### Values of mean nearest-neighbour distance and density calculated for crystals that contain platinum

Below are the mean nearest-neighbour distance and density of 12 crystals that contain platinum, obtained from r2SCAN calculations in VASP 6.6.1. The column of mean atomic mass is fixed by the composition and does not depend on the calculations.

| crystal | structure | mean nearest-neighbour distance (Å) | mean atomic mass (u) | density (g/cm³) |
|---|---|---|---|---|
| Pt2SbN3 | P2_1 | 1.78 | 92 | 10.3 |
| NiPt3As8 | R-3 | 2.43 | 104 | 9.8 |
| HgPt2S3 | P-3m1 | 2.44 | 114 | 9.8 |
| Pd3PtGe4 | Pm | 2.49 | 101 | 10.3 |
| Cu2Pt | P2_1/m | 2.57 | 107 | 13.7 |
| PtRu4 | P-3m1 | 2.64 | 120 | 14.3 |
| GaPt | CsCl type | 2.68 | 132 | 14.8 |
| Nb7Pt6 | R-3m | 2.69 | 140 | 13.7 |
| PtRh | P4/mmm | 2.74 | 149 | 17.0 |
| PtSiPb | half-Heusler | 2.74 | 143 | 11.3 |
| La3Pt3As4 | I-43d | 2.77 | 130 | 9.6 |
| PdPt | Fd-3m | 2.77 | 151 | 16.6 |

Ordered by mean nearest-neighbour distance, the crystals fall roughly into the same order of mean atomic mass. Compared with Nb7Pt6, La3Pt3As4 has a larger mean nearest-neighbour distance (2.77 Å against 2.69 Å) but a lower mean atomic mass (130 u against 140 u), contrary to the trend.